Below you will find 16 crystals of space group Cmme, together with their density and volume per atom. These numbers were calculated using MACE and MACE-MPA-0. Only the mean atomic mass column was not calculated in this way: it is taken from the formula.

```
crystal,density (g/cm³),volume per atom (Å³),mean atomic mass (u)
ScGeSbTe4,5.8,30.637,107.1
SrSeS,3.8,29.095,66.2
Zn3AsP,5.1,19.794,60.4
AuPt,19.1,17.013,196.0
TiW,11.7,16.443,115.9
NbRe,14.2,16.340,139.6
NbReW,15.7,16.307,154.3
CuAgO,6.6,15.765,62.5
WMoGe4,10.1,15.593,95.1
PdRuOs4,18.0,14.908,161.4
NbMoSi4,6.0,13.976,50.2
Fe4PdRu,9.0,13.196,71.8
CoMoSi4,5.8,12.703,44.5
Al2CoCu,5.9,12.371,44.1
TaVCo6,10.3,11.762,73.2
ZrHfTi2N4,8.0,10.870,52.7
```

There is a tendency here: the higher the density, the higher the mean atomic mass. It does not hold for every pair. Compared with ScGeSbTe4, ZrHfTi2N4 has the higher density (8.0 g/cm³ against 5.8 g/cm³), yet its mean atomic mass of 52.7 u is lower than the 107.1 u of ScGeSbTe4. You might expect the heavier atoms of ScGeSbTe4 to make it denser than ZrHfTi2N4. It is less dense, however, because its volume per atom is larger (30.637 Å³ against 10.870 Å³). Density is mean atomic mass over volume per atom, so the larger volume wins.